The band gap and density of 15 crystals that contain lithium are shown below. They were computed with CP2K at the PBE level. The column for mean atomic mass is taken from the formula of each crystal. It is not a calculated result.

| crystal | structure | mean atomic mass (u) | band gap (eV) | density (g/cm³) |
|---|---|---|---|---|
| LiF | rock salt | 13.0 | 8.69 | 2.528 |
| KLiTa2O6 | R32 | 50.4 | 2.49 | 6.840 |
| LiSbO3 | R-3 | 35.3 | 2.26 | 4.800 |
| KLiO | I4/mmm | 20.7 | 1.57 | 1.690 |
| Li2AlCoO4 | C2/m | 20.5 | 1.26 | 4.116 |
| LiSbS2 | R-3m | 48.2 | 0.99 | 3.838 |
| Li2As3 | C2/m | 47.7 | 0.55 | 3.453 |
| Li2SbH2Cl | Pm | 28.9 | 0.28 | 2.504 |
| Li2SnPb | P4/mmm | 84.9 | 0.00 | 6.319 |
| Li3Al | I4/mmm | 12.0 | 0.00 | 1.172 |
| Li2TiAl | Heusler | 22.2 | 0.00 | 2.468 |
| LiNiSO | P3m1 | 28.4 | 0.00 | 4.033 |
| LiIr | WC type | 99.6 | 0.00 | 12.232 |
| Li3In | I4/mmm | 33.9 | 0.00 | 3.019 |
| Li2MgGe2Pb | R3m | 65.1 | 0.00 | 4.648 |

Among these crystals, the density is highest for LiIr and lowest for Li3Al. The values are 12.232 g/cm³ and 1.172 g/cm³. Crystals with a higher mean atomic mass mostly have a higher density as well.

Li2SbH2Cl goes against this tendency when set beside Li2AlCoO4. Its mean atomic mass is higher (28.9 u against 20.5 u). Its density is lower (2.504 g/cm³ against 4.116 g/cm³). The density of Li2SbH2Cl is below that of Li2AlCoO4, even though Li2SbH2Cl has the heavier atoms. This follows from the volume per atom. For Li2SbH2Cl it is 19.13 Å³, and for Li2AlCoO4 it is 8.26 Å³. The larger volume more than makes up for the higher mass.